This record gives calculated density, volume per atom and minimum direct gap for 13 crystals of space group Cm that contain sulfur. The calculations were run in VASP 6.6.1 with rev-vdW-DF2.

```
crystal       density (g/cm³)  volume per atom (Å³)  minimum direct gap (eV)
W4Te7S                    9.3                 24.61                    0.810
WSeS                      8.4                 19.34                    1.439
W3Se2S4                   8.2                 18.86                    1.704
Mo4Se7S                   6.6                 20.16                    1.267
Mo4Se5S3                  6.2                 19.56                    1.359
BiSb3Te3S3                6.0                 29.07                    0.172
GaSb3Te2SeS3              5.4                 26.56                    0.467
Ga4TeSe2S                 5.1                 24.15                    0.815
GeSn2Se3S3                5.0                 23.51                    0.519
Zr4Se5S3                  4.9                 24.14                    0.226
Ga4Se3S                   4.7                 24.10                    0.849
GaInS2                    4.7                 22.19                    1.688
Mn2P2Se3S3                3.9                 21.61                    0.811
```

In most cases, the crystals with the larger volume per atom showed the smaller minimum direct gap. Against the tendency, Ga4TeSe2S shows a larger volume per atom than GeSn2Se3S3 (24.15 Å³ vs. 23.51 Å³), while its minimum direct gap is larger (0.815 eV vs. 0.519 eV). The mean minimum direct gap was 0.566 eV among the 4 crystals that contain tellurium and 1.096 eV among the rest. Whether each of these crystals could be synthesised was outside what the calculations showed. Some had been proposed only on paper.